### Elastic constant C44 and mean nearest-neighbour distance of crystals that contain arsenic

These 13 crystals that contain arsenic are listed with their elastic constant C44 and mean nearest-neighbour distance, which we calculated with SevenNet-0+D3(BJ) in SevenNet.

| crystal | C44 (GPa) | mean nearest-neighbour distance (Å) |
|---|---|---|
| ZnAlAsSe (R3m) | 22 | 2.43 |
| BaInAs (P3m1) | 16 | 2.98 |
| NaBiAsBr (R3m) | 10 | 2.80 |
| Al3SbAs2 (P3m1) | 17 | 2.49 |
| Sc2AsPO8 (I-4m2) | 69 | 1.72 |
| Sb2As2Te5Se (R3m) | 11 | 2.91 |
| ZnGa2SiAs4 (I-42m) | 28 | 2.41 |
| Bi5AsTe3Se3 (P3m1) | 13 | 2.96 |
| Al3As2P (I-4m2) | 42 | 2.41 |
| LuTlAsCl (R3m) | 12 | 2.83 |
| SbAsTe2S (R3m) | 6 | 2.84 |
| InCdAsTe (R3m) | 10 | 2.68 |
| Al2AsP (R3m) | 28 | 2.38 |

- The elastic constant C44 spans from SbAsTe2S, at 6 GPa, to Sc2AsPO8, at 69 GPa.
- On the whole, the crystals with a higher elastic constant C44 are the ones with a smaller mean nearest-neighbour distance.
- BaInAs breaks this: its elastic constant C44 is higher than that of NaBiAsBr, 16 GPa against 10 GPa, yet its mean nearest-neighbour distance is larger, 2.98 Å against 2.80 Å.
- Bi5AsTe3Se3 and InCdAsTe likewise go against the tendency. Although Bi5AsTe3Se3 has a higher elastic constant C44 than InCdAsTe (13 GPa and 10 GPa), the mean nearest-neighbour distance of Bi5AsTe3Se3 is larger (2.96 Å and 2.68 Å).
- Averaged over the 3 crystals that contain phosphorus, the elastic constant C44 is 46 GPa, against 14 GPa for the rest.

These results do not settle whether every crystal here can be made. Some of them are only known on paper.